# Tin vacancies in crystals that contain tin: outward shift of the neighbours and maximum shift of a host atom

Calculated values of outward shift of the neighbours and maximum shift of a host atom are given for 21 tin vacancies in crystals that contain tin. The calculations used GFN1-xTB in tblite 0.8.0.

| crystal | crystal structure | defect | mean outward shift of neighbours (Å) | max. shift of a host atom (Å) |
|---|---|---|---|---|
| Si3Ge5Sn2 | R3m | Sn vacancy (site 1 of 2), cell of 29 atoms | -0.760 | 2.7 |
| Ge11Sn5 | Pmm2 | Sn vacancy (site 2 of 3), cell of 31 atoms | -0.787 | 2.5 |
| Si2Sn3 | R-3m | Sn vacancy (site 3 of 3), cell of 29 atoms | -0.876 | 1.1 |
| Sn | P6_3/mmc | Sn vacancy (site 1 of 2), cell of 31 atoms | -0.802 | 1.0 |
| SiSn5 | P-3m1 | Sn vacancy (site 5 of 5), cell of 35 atoms | -0.855 | 0.9 |
| Si3Sn | P3m1 | Sn vacancy, cell of 35 atoms | -0.682 | 0.9 |
| Si5Sn3 | Cmm2 | Sn vacancy (next to 3 Si and 1 Sn), cell of 31 atoms | -0.527 | 0.8 |
| SiSn | R3m | Sn vacancy (next to 1 Si and 3 Sn), cell of 31 atoms | -0.557 | 0.7 |
| SiGe4Sn3 | Cm | Sn vacancy (site 2 of 3), cell of 31 atoms | -0.323 | 0.6 |
| Si3GeSn2 | Cm | Sn vacancy (site 3 of 4), cell of 23 atoms | -0.370 | 0.6 |
| Si2Ge7Sn | R3m | Sn vacancy, cell of 39 atoms | -0.408 | 0.5 |
| SiGe2Sn | Cm | Sn vacancy (site 3 of 3), cell of 23 atoms | -0.270 | 0.5 |
| SiGe3Sn2 | P3m1 | Sn vacancy (site 2 of 2), cell of 23 atoms | -0.334 | 0.5 |
| Ge5Sn | Cm | Sn vacancy (site 2 of 2), cell of 35 atoms | -0.291 | 0.5 |
| GeSn | wurtzite | Sn vacancy, cell of 35 atoms | -0.434 | 0.4 |
| Ge3Sn | R3m | Sn vacancy, cell of 27 atoms | -0.326 | 0.4 |
| SiGe6Sn5 | P3m1 | Sn vacancy (site 1 of 5), cell of 35 atoms | -0.363 | 0.4 |
| Si2Ge5Sn | P3m1 | Sn vacancy, cell of 31 atoms | -0.339 | 0.4 |
| SiGe5Sn2 | P3m1 | Sn vacancy (next to 4 Ge), cell of 31 atoms | -0.245 | 0.4 |
| Si3Ge4Sn | P-43m | Sn vacancy, cell of 31 atoms | -0.221 | 0.2 |
| Si4SnC5 | I-4m2 | Sn vacancy, cell of 49 atoms | -0.047 | 0.1 |

Where the outward shift of the neighbours is larger, the maximum shift of a host atom is mostly smaller. The Sn vacancy in SiGe4Sn3 and the Sn vacancy in GeSn run against this: the Sn vacancy in SiGe4Sn3 has the larger outward shift of the neighbours (-0.323 Å against -0.434 Å), yet its maximum shift of a host atom is larger, 0.6 Å against 0.4 Å. Another exception is the Sn vacancy in SiGe2Sn. Although it has a larger outward shift of the neighbours than the Sn vacancy in SiGe6Sn5 (-0.270 Å compared with -0.363 Å), its maximum shift of a host atom of 0.5 Å is larger than the 0.4 Å found for the Sn vacancy in SiGe6Sn5. The outward shift of the neighbours of the Sn vacancy in Si4SnC5 is the largest in the table, at -0.047 Å, and that of the Sn vacancy in Si2Sn3 the smallest, at -0.876 Å. Compare the Sn vacancy in Ge11Sn5 and the Sn vacancy in Sn: close in outward shift of the neighbours (-0.787 Å, -0.802 Å), they are well apart in maximum shift of a host atom (2.5 Å, 1.0 Å). The mean outward shift of the neighbours is -0.391 Å over the 14 crystals that contain germanium and -0.621 Å over the remainder.